**Crystals of three elements compared by effective hole mass and band gap**

The table lists the effective hole mass and band gap of 11 crystals of three elements, all calculated with LAK in VASP. Structures used here come from earlier relaxations with r2SCAN.

```json
[
  {"crystal": "Al2SbAs", "structure": "R3m", "hole mass (mₑ)": 0.3, "band gap (eV)": 1.30},
  {"crystal": "HfGe5N8", "structure": "I-4", "hole mass (mₑ)": 1.2, "band gap (eV)": 2.25},
  {"crystal": "ZrP2S6", "structure": "Fdd2", "hole mass (mₑ)": 1.6, "band gap (eV)": 2.57},
  {"crystal": "CsPbI3", "structure": "P4/mbm", "hole mass (mₑ)": 0.2, "band gap (eV)": 2.01},
  {"crystal": "ZrHfO4", "structure": "P2_12_12", "hole mass (mₑ)": 2.7, "band gap (eV)": 5.05},
  {"crystal": "Zr3HfS8", "structure": "Amm2", "hole mass (mₑ)": 0.5, "band gap (eV)": 1.39},
  {"crystal": "HfSi3O8", "structure": "Immm", "hole mass (mₑ)": 1.6, "band gap (eV)": 4.51},
  {"crystal": "Al3Ga5C6", "structure": "Pm", "hole mass (mₑ)": 0.5, "band gap (eV)": 1.23},
  {"crystal": "LuTaO4", "structure": "P2/c", "hole mass (mₑ)": 2.1, "band gap (eV)": 4.77},
  {"crystal": "Sc4InN5", "structure": "R-3m", "hole mass (mₑ)": 0.4, "band gap (eV)": 1.07},
  {"crystal": "CrMoO6", "structure": "Amm2", "hole mass (mₑ)": 1.5, "band gap (eV)": 1.79}
]
```

No crystal in the table exceeds the effective hole mass of ZrHfO4, and none falls below that of CsPbI3. As the effective hole mass grows, the band gap tends to grow with it, though not in every case. Compare Al3Ga5C6 and CsPbI3: the effective hole mass is 0.5 mₑ for Al3Ga5C6 and 0.2 mₑ for CsPbI3, while the band gap is 1.23 eV and 2.01 eV. Against the tendency, the band gap of Al3Ga5C6 is smaller.